### Calculated values of density of states near the Fermi level, substitution energy and change in volume per atom across point defects in crystals that contain carbon

The table below lists the calculated density of states near the Fermi level, substitution energy and change in volume per atom of 10 point defects in crystals that contain carbon. All values were obtained with PBEsol in the unnamed code.

| crystal | crystal structure | defect | DOS within 0.4 eV of the Fermi level (states/eV per atom) | substitution energy (eV) | change in volume (%) |
|---|---|---|---|---|---|
| Sc2C | CdI2 type | Nb-doped, cell of 27 atoms | 0.8 | 0.151 | -1.89 |
| Zr3HfC4 | Pm-3m | Ti-doped, cell of 32 atoms | 0.2 | 0.486 | -1.29 |
| Cr23C6 | Fm-3m | Fe-doped, cell of 29 atoms | 0.8 | -0.650 | -0.36 |
| TiTaC2 | R-3m | B-doped, cell of 28 atoms | 0.3 | 0.505 | 0.66 |
| Si2Ge2SnC | Cm | Bi-doped, cell of 36 atoms | 0.2 | 0.163 | 0.67 |
| WC | WC type | F-doped, cell of 36 atoms | 0.2 | 1.388 | 0.84 |
| HfTi2CN2 | Imm2 | Zr-doped, cell of 30 atoms | 0.3 | 0.121 | 1.76 |
| Ta2VC3 | Immm | Pb-doped, cell of 30 atoms | 0.4 | 8.156 | 2.67 |
| TaWC | P3m1 | Si-doped, cell of 27 atoms | 0.4 | 3.491 | 3.08 |
| Zr2CN | R-3m | Cl-doped, cell of 28 atoms | 0.3 | 2.859 | 3.17 |

The highest substitution energy in the table belongs to Pb-doped Ta2VC3 (8.156 eV), and the lowest belongs to Fe-doped Cr23C6 (-0.650 eV). Crystals with a larger change in volume per atom tend to have a higher substitution energy as well. Compare Zr-doped HfTi2CN2 with Ti-doped Zr3HfC4. The change in volume per atom is larger for Zr-doped HfTi2CN2 (1.76 % against -1.29 %), but the substitution energy of Zr-doped HfTi2CN2 is lower (0.121 eV against 0.486 eV). Averaged over the 3 crystals that contain tantalum, the substitution energy is 4.051 eV, compared with 0.645 eV for the remaining ones.

The defects studied carry no charge, and their energies are for atoms exchanged with the pure elements.